## Table of density, minimum direct gap and lattice parameter a for crystals of space group P-4m2 that contain selenium

The table below lists density, minimum direct gap and lattice parameter a for 19 crystals of space group P-4m2 that contain selenium, calculated with r2SCAN in the unnamed code.

\begin{tabular}{lrrr}
\hline
crystal & density (g/cm³) & minimum direct gap (eV) & a (Å) \\
\hline
Zr3HfSe8 & 6.2 & 0.7 & 4.6254 \\
ZrHfSe4 & 6.8 & 0.7 & 4.6138 \\
Zr2HfTiSe8 & 6.2 & 0.3 & 4.5819 \\
ZrTiSe4 & 5.5 & 0.3 & 4.5460 \\
HfTiSe4 & 6.6 & 0.3 & 4.5256 \\
Cd2TeSe & 5.6 & 0.9 & 4.4964 \\
Mg4Te3Se & 3.7 & 2.8 & 4.4901 \\
Sc3AgAs2Se2 & 4.1 & 1.7 & 4.3170 \\
Ba2CdSe2F2 & 5.5 & 2.4 & 4.2902 \\
MgCdSe2 & 4.4 & 2.0 & 4.2796 \\
Zn4Te3Se & 5.6 & 1.6 & 4.2538 \\
Zn2TeSe & 5.5 & 1.6 & 4.1786 \\
ZnCdSe2 & 5.4 & 1.3 & 4.1472 \\
Cd2SeO & 6.2 & 0.5 & 4.1445 \\
Al3AuAs2Se2 & 5.1 & 1.0 & 4.0045 \\
Ga3CuAs2Se2 & 5.4 & 0.3 & 3.9795 \\
Al3CuAs2Se2 & 4.2 & 1.4 & 3.9745 \\
LiAl3As2Se2 & 3.6 & 2.3 & 3.9728 \\
Zn2SeO & 5.7 & 1.0 & 3.7224 \\
\hline
\end{tabular}

The density hardly separates ZrTiSe4 (5.5 g/cm³) from Zn4Te3Se (5.6 g/cm³), while the minimum direct gap does: 0.3 eV compared with 1.6 eV. Crystals with a higher density tend to have a smaller minimum direct gap, though not in every case. Zn2SeO and Ga3CuAs2Se2 go against this tendency. Zn2SeO has the higher density (5.7 g/cm³ against 5.4 g/cm³), yet its minimum direct gap is larger (1.0 eV against 0.3 eV). Among the 3 crystals that contain titanium, the mean minimum direct gap is 0.3 eV, compared with 1.4 eV for the remaining ones. These results say nothing about whether every one of these crystals can actually be made, and some are known only from calculations.